Crystals of three elements: calculated density, Young's modulus, elastic constant C33 and mean nearest-neighbour distance

Below are 12 crystals of three elements. Their density, Young's modulus, elastic constant C33 and mean nearest-neighbour distance come from PET-OMAD-S calculations carried out in UPET.

| crystal | density (g/cm³) | Young's modulus (GPa) | C33 (GPa) | mean nearest-neighbour distance (Å) |
|---|---|---|---|---|
| CuInS2 (I-42d) | 4.8 | 60.97 | 89.8 | 2.3332 |
| LiNbO3 (R3c) | 4.7 | 169.75 | 226.4 | 1.9162 |
| Al4AuPd (R-3m) | 6.5 | 101.21 | 169.7 | 2.5413 |
| MgSc3B8 (P6/mmm) | 3.5 | 379.27 | 330.7 | 2.0305 |
| Ba5Br8Cl2 (P4/n) | 4.5 | 27.13 | 23.4 | 3.1863 |
| GaIr2Sn (P-6m2) | 13.5 | 108.09 | 313.8 | 2.5907 |
| CsLiS (P4/nmm) | 3.8 | 38.19 | 26.3 | 2.8252 |
| Ge2SnPb (R3m) | 6.5 | 46.92 | 77.5 | 2.6728 |
| AlIn2N3 (P-3m1) | 7.4 | 286.61 | 410.4 | 2.1999 |
| Zr2HfN3 (P-3m1) | 9.6 | 358.28 | 381.2 | 2.2524 |
| Cd2SnS3 (I4/mmm) | 5.8 | 79.40 | 136.7 | 2.6904 |
| Ge4SnPb3 (I-42m) | 6.9 | 40.56 | 56.0 | 2.6910 |

The highest Young's modulus belongs to MgSc3B8, at 379.27 GPa. The lowest belongs to Ba5Br8Cl2, at 27.13 GPa. The Young's modulus and the elastic constant C33 tend to rise together: a higher Young's modulus usually means a higher elastic constant C33. For MgSc3B8 and AlIn2N3, the Young's modulus is 379.27 GPa and 286.61 GPa, and the elastic constant C33 is 330.7 GPa and 410.4 GPa. Here the crystal with the higher Young's modulus has the lower elastic constant C33, against the tendency.